I ran PBEsol calculations in VASP 6.6.1 for 7 crystals that contain tungsten. The table gives the resulting volume per atom, maximum atomic spin moment, degree of spin polarisation near the Fermi level and density of states near the Fermi level for each of them.

```
crystal            volume per atom (Å³)  max. spin moment of an atom (μB)  degree of spin polarisation (%)  DOS within 0.2 eV of the Fermi level (states/eV per atom)
Co6W (I4/mmm)                    11.141                             1.635                            54.85                                                      1.177
Fe3W (Cu3Au type)                11.378                             0.671                            44.20                                                      1.069
CrWSe6 (P4/mmm)                  28.005                             1.968                            39.49                                                      0.995
CrRu2WN4 (P3m1)                   9.633                             1.784                            19.99                                                      0.696
CrWN2 (P-6m2)                     9.120                             0.335                            11.98                                                      0.788
Co5RhW2 (Amm2)                   11.659                             0.444                             9.59                                                      0.709
TiWCN (P3m1)                     10.047                             0.411                             4.71                                                      0.451
```

The highest density of states near the Fermi level in the table belongs to Co6W (1.177 states/eV per atom), the lowest to TiWCN (0.451 states/eV per atom). Crystals with a higher density of states near the Fermi level mostly have a higher degree of spin polarisation near the Fermi level as well. Among the exceptions I count CrWN2 and CrRu2WN4. Here the crystal with the higher density of states near the Fermi level, CrWN2 (0.788 states/eV per atom against 0.696 states/eV per atom), has the lower degree of spin polarisation near the Fermi level (11.98 % against 19.99 %). Averaged over the 3 crystals that contain nitrogen, the density of states near the Fermi level is 0.645 states/eV per atom, against 0.988 states/eV per atom for the rest.